# Calculated birefringence, volume per atom and electronic permittivity of crystals that contain selenium

Using the unnamed code at the r2SCAN+D4 level, the birefringence, volume per atom and electronic permittivity were obtained for 10 crystals that contain selenium. They are listed below. The mean atomic mass is fixed by the formula and is not an output of the calculations.

```
crystal             birefringence, extraordinary less ordinary index  volume per atom (Å³)  electronic relative permittivity  mean atomic mass (u)
Mg6SeS5 (P-62m)                                               0.0027                 17.96                              5.08                 32.09
Mg6Se5S (P-62m)                                              -0.0015                 19.84                              5.66                 47.73
MgSe (rock salt)                                              0.0000                 20.24                              5.76                 51.64
MgSe (NiAs type)                                             -0.0025                 20.31                              5.82                 51.64
LiGaSe2 (I-42d)                                               0.0815                 22.99                              5.35                 58.65
MgAlGaSe4 (I-4)                                               0.0545                 25.19                              5.40                 62.41
LiInSe2 (I-42d)                                               0.0722                 25.96                              5.36                 69.93
MgSe (P6_3mc)                                                 0.0044                 26.04                              4.24                 51.64
MgSe (zinc blende)                                            0.0000                 26.04                              4.24                 51.64
MgSe (R3m)                                                    0.0095                 26.04                              4.24                 51.64
```

Where the electronic permittivity is higher, the volume per atom is mostly smaller. The tendency does not hold for MgSe (NiAs type) and Mg6SeS5. Although MgSe (NiAs type) has the higher electronic permittivity of the two (5.82, 5.08), its volume per atom of 20.31 Å³ is larger than the 17.96 Å³ of Mg6SeS5.